The table below lists the density of states near the Fermi level and defect formation energy of 16 point defects in crystals that contain hafnium, all calculated with LDA in VASP.

| crystal | crystal structure | defect | DOS within 0.4 eV of the Fermi level (states/eV per atom) | defect formation energy (eV) |
|---|---|---|---|---|
| Zr3Hf3C2N2 | Pm | Zr vacancy (next to 3 C), cell of 29 atoms | 0.464 | 5.2 |
| HfN | rock salt | C interstitial, cell of 33 atoms | 0.262 | 4.6 |
| ZrHfN2 | P-3m1 | N vacancy (next to 6 Zr), cell of 31 atoms | 0.292 | 4.2 |
| Hf3Ni2Si3 | Cmcm | Hf interstitial, cell of 49 atoms | 0.484 | 4.2 |
| Zr4HfCN4 | R-3m | N vacancy (next to 3 Hf and 3 Zr), cell of 29 atoms | 0.300 | 3.9 |
| ZrHfMoN3 | P3m1 | Hf vacancy (site 1 of 2), cell of 47 atoms | 0.369 | 2.5 |
| ZrHfCN | R3m | C-on-N antisite, cell of 28 atoms | 0.232 | 2.5 |
| HfTi2WSi8 | Pm | Ti vacancy (site 1 of 2), cell of 23 atoms | 0.312 | 2.3 |
| HfTaCN | R3m | C-on-N antisite, cell of 28 atoms | 0.270 | 1.8 |
| Hf2Al3Au | R-3m | Hf-on-Al antisite, cell of 24 atoms | 0.644 | 1.2 |
| HfNbCN | R3m | Nb-on-Hf antisite, cell of 28 atoms | 0.315 | 1.2 |
| Hf3Si3P8 | Imm2 | P interstitial, cell of 29 atoms | 0.374 | 0.8 |
| HfTi3Si8 | C222 | Hf-on-Ti antisite (site 1 of 2), cell of 24 atoms | 0.329 | 0.4 |
| HfTiN2 | P4/mmm | Ti-on-Hf antisite, cell of 32 atoms | 0.382 | 0.0 |
| ZrHfAl4C5 | R3m | Hf-on-Al antisite (site 1 of 4), cell of 33 atoms | 0.141 | −0.5 |
| HfTiW2Si4 | Pmm2 | Ti-on-W antisite (site 1 of 2), cell of 32 atoms | 0.529 | −0.9 |

The density of states near the Fermi level ranges from 0.141 states/eV per atom for the Hf-on-Al antisite in ZrHfAl4C5 up to 0.644 states/eV per atom for the Hf-on-Al antisite in Hf2Al3Au. If you compare the defect formation energy column with the density of states near the Fermi level column, there is no clear pattern between them in this set. If you take the 6 entries that contain carbon, their density of states near the Fermi level averages 0.287 states/eV per atom. For the others the average is 0.398 states/eV per atom. All defects here are neutral. Their energies refer to atoms exchanged with the pure elements.